The table below lists the minimum direct gaps of 17 crystals with the half-Heusler structure, which I calculated with PBE in FLEUR. The geometries come from an earlier relaxation with PBEsol. The mean atomic mass needs no calculation beyond the formula itself.

| crystal | minimum direct gap (eV) | mean atomic mass (u) |
|---|---|---|
| CaHF | 5.127 | 20.03 |
| LiZnN | 0.715 | 28.78 |
| LiZnP | 1.730 | 34.43 |
| SrHF | 4.753 | 35.88 |
| CdHF | 2.363 | 44.14 |
| TiNiSi | 1.320 | 44.88 |
| CaMgGe | 1.183 | 45.67 |
| LiCdP | 0.742 | 50.11 |
| ZrCoP | 2.044 | 60.38 |
| ZrCoAs | 1.980 | 75.03 |
| HfNiSi | 1.148 | 88.42 |
| ZrCoSb | 1.787 | 90.64 |
| TiPdSn | 1.237 | 91.00 |
| HfNiGe | 1.246 | 103.27 |
| BaIBr | 4.145 | 114.71 |
| ZrCoBi | 1.746 | 119.71 |
| HfPdSn | 1.284 | 134.54 |

CaHF has the largest minimum direct gap in the table, 5.127 eV, and LiZnN has the smallest minimum direct gap, 0.715 eV. There is no clear tendency linking minimum direct gap and mean atomic mass among these entries. The minimum direct gap is almost equal for LiZnP and ZrCoBi, 1.730 eV against 1.746 eV, yet the mean atomic mass differs clearly, 34.43 u against 119.71 u.